Below are maximum zone-centre phonon frequency without LO shift, Drude plasma energy, minimum optical phonon frequency and c-axis product of resistivity and mean free path of 9 crystals that contain germanium. We calculated them with the unnamed code at the PBEsol level.

```
crystal	structure	max. phonon at Γ, no LO shift (cm⁻¹)	Drude plasma energy (eV)	min. optical phonon at Γ (cm⁻¹)	c-axis product of resistivity and mean free path (×10⁻¹⁶ Ω m²)
MoSiGe	P4/nmm	400.00	2.312	155.00	42.490
W2SiGe	P-6m2	437.17	3.733	145.10	13.745
Ru2SiGe	P4/mmm	403.50	5.873	118.54	17.891
LaRu2Ge2	I4/mmm	288.29	4.125	104.82	9.505
Pt4SiGe	P4/mmm	391.83	7.010	76.09	6.625
NbGe3	I4/mmm	188.97	6.337	57.50	6.191
WMoGe	P3m1	240.54	3.978	53.51	19.606
LiAgGe	P6_3/mmc	359.76	6.420	32.01	8.965
Pt2SiGe	P4/mmm	320.57	6.748	-36.70	7.955
```

The Drude plasma energy ranges from 2.312 eV for MoSiGe to 7.010 eV for Pt4SiGe. Crystals with a higher Drude plasma energy mostly have a smaller c-axis product of resistivity and mean free path. An example against the trend: Pt2SiGe has a Drude plasma energy of 6.748 eV, NbGe3 one of 6.337 eV. The c-axis product of resistivity and mean free path of Pt2SiGe is 7.955 ×10⁻¹⁶ Ω m², which is larger than 6.191 ×10⁻¹⁶ Ω m² for NbGe3. The table follows the usual convention of writing imaginary phonon frequencies as negative values. A structure with such a frequency is not stable in this form.